This table collects the calculated effective electron mass and band gap of 8 crystals that contain selenium. VASP serves for all calculations, which use PBE+D4. The geometries stem from an earlier relaxation at the PBE+D3(BJ) level. With PBE+D4, band gaps typically come out smaller than in experiment.

```
crystal             electron mass (mₑ)  band gap (eV)
Ga3InSe4 (P3m1)                  0.096          0.606
BiSbSe2I2 (P2_1/m)               0.279          1.246
GaIn3Se3S (Cm)                   0.099          0.506
Ga4TeSe3 (P3m1)                  0.082          0.434
Ga3InSe3S (P3m1)                 0.118          0.572
In4Se3S (P3m1)                   0.079          0.398
Ga2TeSe (P3m1)                   0.072          0.308
Ga2In2Se3S (P3m1)                0.100          0.574
```

A larger band gap mostly goes with a larger effective electron mass in this set. Compared with Ga3InSe3S, Ga3InSe4 has a larger band gap (0.606 eV against 0.572 eV), yet a smaller effective electron mass (0.096 mₑ against 0.118 mₑ), contrary to the trend. The table spans band gap values between 0.308 eV, for Ga2TeSe, and 1.246 eV, for BiSbSe2I2.